Computed ionisation energy, electron affinity and band gap for films that contain nitrogen

The table below gives the ionisation energy, electron affinity and band gap of 18 films that contain nitrogen, all calculated with LAK in VASP. I should mention that the crystal structures were relaxed beforehand with PBE, not with the method used here.

\begin{tabular}{lrrrrr}
\hline
crystal & crystal structure & film & ionisation energy (eV) & electron affinity (eV) & band gap (eV) \\
\hline
AlB3N4(11-20) & P3m1 & 6.8 Å & 5.58 & 2.95 & 2.6 \\
Si2GeN4(010) & P2\_1/m & 7.5 Å & 6.07 & 4.73 & 1.3 \\
Sn3N4(0001) & P6\_3/m & 3.5 Å & 6.31 & 4.87 & 1.4 \\
InAlN2(100) & Pna2\_1 & 14.4 Å & 5.44 & 4.06 & 1.4 \\
MgHfN2(110) & I-42d & 8.6 Å & 4.16 & 2.74 & 1.4 \\
In2PN(11-20) & P3m1 & 7.8 Å & 5.55 & 4.58 & 1.0 \\
NbNO(110) & I4\_1md & 8.4 Å & 6.56 & 4.40 & 2.2 \\
MgGeN2(100) & Pna2\_1 & 13.9 Å & 5.06 & 3.31 & 1.8 \\
ScN(001) & rock salt & 9.0 Å & 3.79 & 3.13 & 0.7 \\
LuSc2N3(010) & Immm & 6.9 Å & 3.60 & 2.89 & 0.7 \\
MgSiN2(010) & Pna2\_1 & 13.0 Å & 5.73 & 2.25 & 3.5 \\
B2PN(11-20) & R3m & 5.8 Å & 5.64 & 4.07 & 1.6 \\
Si3N4(0001) & P6\_3/m & 7.3 Å & 6.02 & 3.60 & 2.4 \\
Y2Si3N4O3(100) & P-42\_1m & 11.5 Å & 4.72 & 2.67 & 2.1 \\
GaN(110) & zinc blende & 6.4 Å & 6.03 & 4.11 & 1.9 \\
Ga3B2N5(110) & – & 8 Å, B at the surface & 6.33 & 4.83 & 1.5 \\
AlB2N3(100) & Imm2 & 4.1 Å & 5.72 & 3.93 & 1.8 \\
AlN(10-10) & wurtzite & 5.4 Å & 5.92 & 2.94 & 3.0 \\
\hline
\end{tabular}

Of all the crystals here, Sn3N4(0001) has the largest electron affinity (4.87 eV) and MgSiN2(010) the smallest (2.25 eV). On the whole, crystals with a larger electron affinity also have a higher ionisation energy, though not without exceptions.

The trend breaks down for InAlN2(100) and AlN(10-10). Although InAlN2(100) has the larger electron affinity of the two (4.06 eV and 2.94 eV), its ionisation energy is lower than that of AlN(10-10) (5.44 eV and 5.92 eV). There's a further case with In2PN(11-20) and Si3N4(0001). Of the two, In2PN(11-20) has the larger electron affinity, 4.58 eV compared with 3.60 eV, but its ionisation energy of 5.55 eV is lower than the 6.02 eV of Si3N4(0001).